# Mean nearest-neighbour distance, formation energy and density for a set of crystals that contain mercury

The table lists 17 crystals that contain mercury together with their mean nearest-neighbour distance, formation energy and density, calculated with r2SCAN+D3(BJ)-ATM in the unnamed code.

| crystal | mean nearest-neighbour distance (Å) | formation energy (eV/atom) | density (g/cm³) |
|---|---|---|---|
| Hg4Te3Se (P-43m) | 2.7487 | -0.188 | 7.83 |
| HgSe (rock salt) | 2.8562 | -0.136 | 9.96 |
| SrHgPI (Pmm2) | 2.8207 | -0.928 | 5.47 |
| Zn2Hg2Te3S (Pmm2) | 2.5652 | -0.389 | 6.80 |
| Mg2Cd2HgSe5 (C2) | 2.5872 | -0.926 | 5.24 |
| Mg2Cd2HgTe2Se3 (P1) | 2.6343 | -0.800 | 5.33 |
| Mg2Cd2HgTe5 (C2) | 2.7949 | -0.660 | 5.40 |
| CdHg3Te4 (P-4m2) | 2.8303 | -0.262 | 7.27 |
| Hg3SeS2 (Cm) | 2.5709 | -0.254 | 7.68 |
| Hg8Te2Se3S3 (P3m1) | 2.6264 | -0.208 | 7.78 |
| Zn3Hg3Se2S4 (P1) | 2.4014 | -0.589 | 6.42 |
| ZnHg2TeS2 (Imm2) | 2.4552 | -0.415 | 6.94 |
| Hg4TeSe3 (P3m1) | 2.6869 | -0.211 | 7.90 |
| Hg2SeS (P-4m2) | 2.5907 | -0.250 | 7.75 |
| HgSe (wurtzite) | 2.6650 | -0.241 | 7.95 |
| Hg4Te3S (Pmm2) | 2.6998 | -0.184 | 7.78 |
| Hg2GeSnAs4 (I-4) | 2.5174 | -0.017 | 6.96 |

- Of all crystals listed, HgSe (rock salt) has the highest density (9.96 g/cm³) and Mg2Cd2HgSe5 the lowest (5.24 g/cm³).
- Crystals with a higher density tend to have a higher formation energy as well.
- An exception is HgSe (wurtzite) compared with Hg2GeSnAs4. Although HgSe (wurtzite) has the higher density, 7.95 g/cm³ against 6.96 g/cm³, its formation energy of -0.241 eV/atom is lower than the -0.017 eV/atom of Hg2GeSnAs4.
- For ZnHg2TeS2 and Hg2GeSnAs4, nearly equal values of density (6.94 g/cm³, 6.96 g/cm³) are accompanied by clearly different values of formation energy (-0.415 eV/atom, -0.017 eV/atom).
- The 3 crystals that contain magnesium have a mean density of 5.32 g/cm³. For the remaining crystals the mean is 7.46 g/cm³.